### Outward shift of the neighbours and maximum shift of a host atom for silicon vacancies: calculated values

For 12 silicon vacancies, we calculated outward shift of the neighbours and maximum shift of a host atom with PBEsol as implemented in Quantum ESPRESSO 7.5, and the results are collected below.

| crystal | crystal structure | defect | mean outward shift of neighbours (Å) | max. shift of a host atom (Å) |
|---|---|---|---|---|
| NbSi2 | P6_222 | Si vacancy, cell of 26 atoms | -0.02 | 0.09 |
| ZrSiS | Cmme | Si vacancy, +1.6% biaxial strain in the (110) plane, cell of 23 atoms | -0.01 | 0.07 |
| Si3Ge3N8 | P-6 | Si vacancy, cell of 27 atoms | 0.10 | 0.20 |
| TaWMo2Si8 | Pmmm | Si vacancy (next to 4 Mo, 5 Si and 1 Ta), cell of 23 atoms | 0.00 | 0.13 |
| Si2GeSn | P-4m2 | Si vacancy, cell of 31 atoms | -0.27 | 0.46 |
| Si3C | R3m | Si vacancy (next to 3 C), cell of 27 atoms | 0.00 | 2.11 |
| Si9Ge5 | R3m | Si vacancy (site 5 of 9), cell of 41 atoms | -0.37 | 0.42 |
| Si7C | P-4m2 | Si vacancy (site 2 of 4), cell of 31 atoms | -0.39 | 0.40 |
| ZrTiSi4 | Amm2 | Si vacancy (site 1 of 4), cell of 29 atoms | -0.04 | 0.25 |
| HgPt10Si2Pb | Pmmm | Si vacancy, cell of 27 atoms | -0.08 | 0.09 |
| TiSi5C6 | P3m1 | Si vacancy (site 2 of 5), cell of 47 atoms | 0.32 | 0.38 |
| LaZn3Si2 | P6/mmm | Si vacancy, cell of 35 atoms | -0.05 | 0.14 |

The largest maximum shift of a host atom in the table belongs to the Si vacancy in Si3C (2.11 Å), the smallest to the Si vacancy in ZrSiS (0.07 Å). In this table, the outward shift of the neighbours and the maximum shift of a host atom show no clear relation to each other.